The table lists the gap between filled and empty levels, outward shift of the neighbours and maximum atomic spin moment of 9 chlorine vacancies, all calculated with r2SCAN in VASP.

| crystal | crystal structure | defect | gap between filled and empty levels (eV) | mean outward shift of neighbours (Å) | max. spin moment of an atom (μB) |
|---|---|---|---|---|---|
| Cs2TeCl6 | Fm-3m | Cl vacancy, cell of 35 atoms | 1.02 | -0.24 | 0.374 |
| BaCl2 | Pnma | Cl vacancy (3-fold site), cell of 23 atoms | 0.76 | 0.01 | 0.020 |
| LuYCl6 | P-6 | Cl vacancy (next to 8 Cl, 2 Lu and 1 Y), cell of 23 atoms | 0.66 | -0.02 | 0.201 |
| KNaCl2 | P4/mmm | Cl vacancy (next to 4 K and 2 Na), cell of 31 atoms | 0.55 | 0.00 | 0.013 |
| RbNiCl3 | P6_3/mmc | Cl vacancy, cell of 29 atoms | 0.54 | 0.06 | 1.576 |
| K2BrCl | P4/mmm | Cl vacancy, cell of 31 atoms | 0.51 | 0.06 | 0.011 |
| K5ICl4 | R-3m | Cl vacancy (site 2 of 2), cell of 29 atoms | 0.49 | 0.03 | 0.011 |
| KNa4Cl5 | R-3m | Cl vacancy (site 1 of 3), cell of 29 atoms | 0.48 | 0.00 | 0.018 |
| Rb2ZnNiCl6 | P-3m1 | Cl vacancy, cell of 29 atoms | 0.02 | 0.18 | 1.539 |

- Looking at gap between filled and empty levels, the range runs from 0.02 eV for the Cl vacancy in Rb2ZnNiCl6 up to 1.02 eV for the Cl vacancy in Cs2TeCl6.
- As the gap between filled and empty levels goes up, the outward shift of the neighbours mostly goes down.
- Take the Cl vacancy in RbNiCl3 and the Cl vacancy in KNa4Cl5: the gap between filled and empty levels is larger for the Cl vacancy in RbNiCl3 (0.54 eV against 0.48 eV), but the outward shift of the neighbours is larger (0.06 Å against 0.00 Å).